Crystals of space group C2 that contain arsenic: mean nearest-neighbour distance, band gap and density

For this table I ran GPAW with PBEsol on 14 crystals of space group C2 that contain arsenic and took their mean nearest-neighbour distance, band gap and density from the output. Keep in mind that the mean atomic mass is not a computed result. It is fixed by the composition.

| crystal | mean atomic mass (u) | mean nearest-neighbour distance (Å) | band gap (eV) | density (g/cm³) |
|---|---|---|---|---|
| Cd2Ge2AsP3 | 67.2 | 2.4015 | 0.5 | 4.892 |
| LuSbAs | 123.9 | 2.7888 | 0.0 | 8.970 |
| Zn2Sn2AsP3 | 67.0 | 2.4100 | 0.6 | 4.856 |
| Ta2Nb2AsP3 | 89.4 | 2.5231 | 0.0 | 9.330 |
| Al2In4Sb3As3 | 91.9 | 2.5789 | 0.2 | 5.245 |
| Ga2In3As5 | 85.9 | 2.5160 | 0.0 | 5.498 |
| KCrAs2O7 | 32.1 | 1.8190 | 1.3 | 3.010 |
| AlGa3InAs5 | 72.6 | 2.4816 | 0.4 | 5.030 |
| Al2GaIn4As7 | 79.1 | 2.5184 | 0.3 | 5.108 |
| Zn4SiGe3As8 | 69.2 | 2.3949 | 0.0 | 5.154 |
| Nb6As5P | 80.3 | 2.5695 | 0.0 | 7.905 |
| Zn2SnPbSb2As2 | 106.3 | 2.5584 | 0.0 | 6.199 |
| Zn4SiPb3As8 | 94.4 | 2.4554 | 0.0 | 6.282 |
| Zn2GePbAs4 | 88.8 | 2.4744 | 0.0 | 6.060 |

Where the band gap is larger, the density is mostly lower. I'd point out Al2In4Sb3As3 and Zn4SiGe3As8 as a counterexample. Al2In4Sb3As3 has a band gap of 0.2 eV and Zn4SiGe3As8 one of 0.0 eV, while their densities are 5.245 g/cm³ and 5.154 g/cm³, so the density of Al2In4Sb3As3 is higher. Of all the crystals here, Ta2Nb2AsP3 has the highest density, 9.330 g/cm³, and KCrAs2O7 the lowest density, 3.010 g/cm³.